### A computational survey of ionisation energy and band gap in films that contain gallium

For 16 films that contain gallium, the ionisation energy and band gap were determined by calculation. The method was HSE06@PBE and the code was GPAW. Structural relaxation was carried out beforehand at the r2SCAN level.

| crystal | crystal structure | film | ionisation energy (eV) | band gap (eV) |
|---|---|---|---|---|
| Al2GaSb3(010) | Imm2 | 19.6 Å | 5.0 | 1.2 |
| AlGa4As5(100) | Imm2 | 4.0 Å | 5.7 | 2.4 |
| AlGa2InP4(010) | Cm | 9.8 Å | 5.9 | 2.3 |
| GaAgO2(11-20) | R-3m | 7.5 Å | 6.2 | 1.9 |
| Al2GaSbAs2(100) | I-4m2 | 4.2 Å | 5.4 | 1.9 |
| AlGa3P2N2(010) | Cm | 7.0 Å | 6.1 | 2.6 |
| GaBN2(11-20) | P3m1 | 7.2 Å | 6.1 | 3.3 |
| GaB2N3(100) | Imm2 | 8.2 Å | 6.7 | 3.5 |
| ZnGa2S4(101) | I-42m | 9.3 Å | 7.1 | 3.2 |
| Ga2InP3(110) | Cmc2_1 | 7.7 Å | 6.0 | 2.5 |
| GaAlSb2(010) | Pmc2_1 | 15.0 Å | 4.9 | 1.2 |
| CsGaS2(001) | C2/c | 11.0 Å | 6.1 | 3.8 |
| GaInS3(11-20) | R3c | 6.4 Å | 6.9 | 2.1 |
| Al2GaAs2P(010) | Imm2 | 11.9 Å | 5.7 | 1.8 |
| AlGa3As2P2(010) | Cm | 5.9 Å | 5.7 | 1.0 |
| Ga5As2P3(100) | C2 | 8.7 Å | 5.1 | 1.5 |

A higher ionisation energy is, for the most part, accompanied by a larger band gap. Comparing GaAgO2(11-20) with Ga2InP3(110) illustrates a departure from the trend. With an ionisation energy of 6.2 eV against 6.0 eV, GaAgO2(11-20) might be expected to follow the pattern, yet its band gap of 1.9 eV is smaller than the 2.5 eV found for Ga2InP3(110). Among the 3 crystals that contain nitrogen, the mean band gap is 3.1 eV. The remaining crystals have a mean of 2.1 eV.